## Calculated mean nearest-neighbour distances of crystals that contain phosphorus

Calculations with PBE in SIESTA supply the mean nearest-neighbour distances of 13 crystals that contain phosphorus, and these values make up the table below. The mean atomic mass requires no calculation of the kind described above, since it is fixed by the formula.

\begin{tabular}{lrrr}
\hline
crystal & structure & mean atomic mass (u) & mean nearest-neighbour distance (Å) \\
\hline
Al4As3P & Amm2 & 45 & 2.45 \\
CaLi2MgP2O8 & P-3 & 19 & 1.73 \\
FeMoP2 & P-3m1 & 53 & 2.32 \\
AlGa3SbAsP2 & R3m & 62 & 2.46 \\
ZnSiP2 & R3m & 39 & 2.28 \\
Ga4AsP3 & Pmm2 & 56 & 2.41 \\
Al2SbP & P-4m2 & 52 & 2.51 \\
Ga8AsP7 & Cm & 53 & 2.40 \\
MgCuP & Pnma & 40 & 2.48 \\
AlBP2 & R3m & 25 & 2.10 \\
Ga3In4AsP6 & R3m & 66 & 2.50 \\
NaLiP2F12 & R-3m & 20 & 1.71 \\
GaInAsP & Cm & 73 & 2.51 \\
\hline
\end{tabular}

In most cases, the crystals whose mean atomic mass is higher are also those whose mean nearest-neighbour distance is larger. The tendency does not hold in every case. Compare FeMoP2 and MgCuP: the former has the higher mean atomic mass (53 u against 40 u), but its mean nearest-neighbour distance is smaller (2.32 Å against 2.48 Å). The tendency also fails for AlGa3SbAsP2 compared with Al2SbP. The mean atomic mass of AlGa3SbAsP2 is higher, 62 u as opposed to 52 u, yet AlGa3SbAsP2 has the smaller mean nearest-neighbour distance, 2.46 Å as against 2.51 Å.